**Computed mean nearest-neighbour distance and surface energy for films with (100) faces that contain silicon**

The table lists the mean nearest-neighbour distance and surface energy of 15 films with (100) faces that contain silicon, as calculated with MACE-MPA-0 in MACE.

| crystal | crystal structure | film | mean nearest-neighbour distance (Å) | surface energy (J/m²) |
|---|---|---|---|---|
| VCo2NiSi2(100) | Pmn2_1 | 5.4 Å | 2.2940 | 2.348 |
| NiRuSi2(100) | P2_1 | 9.1 Å | 2.3317 | 2.095 |
| WMoSi4(100) | Cmmm | 11.4 Å | 2.5486 | 2.058 |
| W3Si4Ge2(100) | C2/m | 17.8 Å | 2.5505 | 1.892 |
| VWSi4(100) | C2/m | 11.8 Å | 2.5217 | 1.856 |
| ThFe2SiC(100) | Cmcm | 3.9 Å | 2.0426 | 1.779 |
| WSiGe(100) | Ibam | 12.0 Å | 2.5801 | 1.724 |
| PtSi(100) | Pnma | 8.5 Å | 2.4075 | 1.478 |
| CoNiMoSi6(100) | I4mm | 3.6 Å | 2.2963 | 1.364 |
| Pd2SiGe(100) | Pmn2_1 | 5.2 Å | 2.4426 | 1.143 |
| PdPtSi2(100) | Pmn2_1 | 3.5 Å | 2.4162 | 1.106 |
| CoNiSiGe(100) | P2_1 | 9.1 Å | 2.3492 | 1.018 |
| NiPdSi2(100) | P2_1 | 4.5 Å | 2.4120 | 0.881 |
| Si2GeC(100) | Pmn2_1 | 10.0 Å | 2.0097 | 0.784 |
| Ba3Al2Si2(100) | Immm | 8.5 Å | 2.8740 | 0.616 |

Across the table, the mean nearest-neighbour distance shows no clear dependence on the surface energy. The surface energy is highest for VCo2NiSi2(100) and lowest for Ba3Al2Si2(100), with values of 2.348 J/m² and 0.616 J/m² respectively.